The net spin moments per atom given here for 10 crystals of space group Cmmm were obtained by calculation, using PBE as implemented in FLEUR. The mean atomic mass needs no calculation. It is given by the formula of each crystal.

| crystal | mean atomic mass (u) | net moment per atom (μB) |
|---|---|---|
| Fe7Pt | 73.25 | 2.15 |
| CoCu | 61.24 | 0.82 |
| CoNiPdPt | 104.78 | 0.81 |
| MnWO4 | 50.46 | 0.73 |
| CaEuAl8 | 40.79 | 0.69 |
| BaEuAl8 | 50.51 | 0.69 |
| MnMoO4 | 35.81 | 0.67 |
| Ni3Cu | 59.91 | 0.39 |
| CoNiF4 | 32.27 | 0.17 |
| MnCrO4 | 28.49 | 0.16 |

Crystals with a larger net spin moment per atom mostly have a higher mean atomic mass as well, though not in every case. CaEuAl8 and Ni3Cu go against this tendency. The net spin moment per atom of CaEuAl8 (0.69 μB) is larger than that of Ni3Cu (0.39 μB), yet its mean atomic mass (40.79 u) is lower than the mean atomic mass of Ni3Cu (59.91 u). The net spin moment per atom ranges from 0.16 μB for MnCrO4 to 2.15 μB for Fe7Pt.